Calculated with revPBE in Elk, the density of states near the Fermi level and Fermi velocity of 13 crystals of two elements are collected in the table below. Before these calculations, all structures were relaxed with PBEsol. The mean atomic mass is not a calculated result but follows from the formula.

\begin{tabular}{lrrr}
\hline
crystal & DOS within 0.2 eV of the Fermi level (states/eV per atom) & mean Fermi velocity (×10⁵ m/s) & mean atomic mass (u) \\
\hline
TiNi (P4/nmm) & 1.184 & 2.3 & 53.3 \\
HfTi (CsCl type) & 2.149 & 3.0 & 113.2 \\
Re3Mo (P-6m2) & 1.012 & 4.1 & 163.6 \\
MoB (WC type) & 0.891 & 4.2 & 53.4 \\
TiAu (P4/nmm) & 0.521 & 4.3 & 122.4 \\
ScAl (CsCl type) & 0.399 & 4.5 & 36.0 \\
TiW (CsCl type) & 1.617 & 4.6 & 115.9 \\
TiAl3 (I4/mmm) & 0.435 & 4.6 & 32.2 \\
LiAl (Fd-3m) & 0.172 & 5.5 & 17.0 \\
Re3Mo (I4/mmm) & 0.791 & 7.0 & 163.6 \\
AuPt (WC type) & 0.496 & 7.4 & 196.0 \\
Al2Pt (antifluorite) & 0.389 & 10.0 & 83.0 \\
Al2Cu (antifluorite) & 0.276 & 11.4 & 39.2 \\
\hline
\end{tabular}

Crystals with a higher Fermi velocity mostly have a lower density of states near the Fermi level. One exception is Re3Mo (I4/mmm): its Fermi velocity is higher than that of ScAl (7.0 ×10⁵ m/s against 4.5 ×10⁵ m/s), yet its density of states near the Fermi level is higher (0.791 states/eV per atom against 0.399 states/eV per atom). Averaged over the 5 crystals that contain titanium, the Fermi velocity is 3.8 ×10⁵ m/s. For the rest it is 6.8 ×10⁵ m/s. Of all entries, Al2Cu has the highest Fermi velocity, at 11.4 ×10⁵ m/s, and TiNi the lowest, at 2.3 ×10⁵ m/s.